### Calculated minimum direct gap and electron affinity for sheets that contain fluorine

The table lists minimum direct gap and electron affinity for 7 sheets that contain fluorine. All values were calculated with PBE+D3(BJ) in VASP.

| crystal | form | minimum direct gap (eV) | electron affinity (eV) |
|---|---|---|---|
| BaSnF4 | single layer | 4.5 | 1.4 |
| AlOF | 3 layers | 5.6 | 2.4 |
| BiAsN2F2 | 2 layers | 2.3 | 3.8 |
| AgSO3F | single layer | 2.3 | 4.5 |
| BiSbN2F2 | single layer | 2.0 | 4.6 |
| CdF2 | parallel, F over F | 3.6 | 5.2 |
| CuAuO4F2 | single layer | 1.1 | 6.0 |

Crystals with a larger electron affinity mostly have a smaller minimum direct gap. The tendency does not hold for every pair. For CdF2, the electron affinity is larger than for BiAsN2F2 (5.2 eV and 3.8 eV), but the minimum direct gap is larger (3.6 eV and 2.3 eV). The electron affinity is largest for CuAuO4F2 (6.0 eV) and smallest for BaSnF4 (1.4 eV).